## Results for carbon-doped crystals: distance to the site's neighbours and change in volume per atom

The table below lists the distance to the site's neighbours and change in volume per atom of 10 carbon-doped crystals, calculated with r2SCAN+D3(BJ)-ATM in the unnamed code.

\begin{tabular}{lrrrr}
\hline
crystal & crystal structure & defect & mean distance to neighbours (Å) & change in volume (\%) \\
\hline
Sc3GaN4 & R-3m & C-doped, cell of 32 atoms & 2.19 & 0.824 \\
NbO & Pm-3m & C-doped, cell of 24 atoms & 2.07 & 0.724 \\
AlN & zinc blende & C-doped, cell of 54 atoms & 1.94 & 0.711 \\
CaPdBN & P4/nmm & C-doped, cell of 32 atoms & 1.43 & 0.697 \\
Sc5PN4 & R-3m & C-doped, cell of 40 atoms & 2.26 & 0.628 \\
WMoN2 & P3m1 & C-doped, cell of 32 atoms & 2.16 & 0.203 \\
ZnTe & zinc blende & C-doped, cell of 32 atoms & 2.44 & -1.596 \\
Sb2AsS2 & C2/m & C-doped, cell of 30 atoms & 2.07 & -1.809 \\
ZnS & P6\_3mc & C-doped, cell of 32 atoms & 2.06 & -2.425 \\
Al2Ga2As3P & P-4m2 & C-doped, cell of 32 atoms & 2.01 & -3.416 \\
\hline
\end{tabular}

For the crystals considered here, the change in volume per atom and the distance to the site's neighbours vary largely independently of each other. The distance to the site's neighbours ranges from 1.43 Å for C-doped CaPdBN to 2.44 Å for C-doped ZnTe.